### The degree of spin polarisation near the Fermi level, basal-plane Drude plasma energy and maximum atomic spin moment of crystals that contain copper

Below are the degree of spin polarisation near the Fermi level, basal-plane Drude plasma energy and maximum atomic spin moment of 8 crystals that contain copper. None of these numbers comes from experiment. They were all calculated in VASP at the PBEsol level.

| crystal | structure | degree of spin polarisation (%) | basal-plane Drude plasma energy (eV) | max. spin moment of an atom (μB) |
|---|---|---|---|---|
| FeCuPt2 | P4/mmm | 59.6 | 5.921 | 3.1 |
| Ti2CoCu | P4mm | 23.8 | 3.258 | 0.6 |
| Al2CoCu | R3m | 43.4 | 5.602 | 0.9 |
| Co2NiCu | P-6m2 | 64.2 | 6.399 | 1.6 |
| CoCu2Ag | R3m | 56.6 | 6.725 | 1.7 |
| CoNiCu2 | P4mm | 53.6 | 5.982 | 1.6 |
| CoCu2Pt | P4mm | 41.4 | 5.664 | 1.6 |
| CoCu3 | I4/mmm | 74.3 | 5.214 | 1.3 |

- Now compare basal-plane Drude plasma energy and maximum atomic spin moment. Crystals with a higher basal-plane Drude plasma energy mostly have a larger maximum atomic spin moment as well. This is a tendency, not a strict rule.
- Here is a case that breaks the rule. Co2NiCu has a basal-plane Drude plasma energy of 6.399 eV, FeCuPt2 one of 5.921 eV. So the basal-plane Drude plasma energy is higher for Co2NiCu. Its maximum atomic spin moment is 1.6 μB, though, and that is smaller than 3.1 μB for FeCuPt2.
- For CoCu2Ag the basal-plane Drude plasma energy is 6.725 eV. No crystal in the table goes above that. For Ti2CoCu it is 3.258 eV, and none goes below.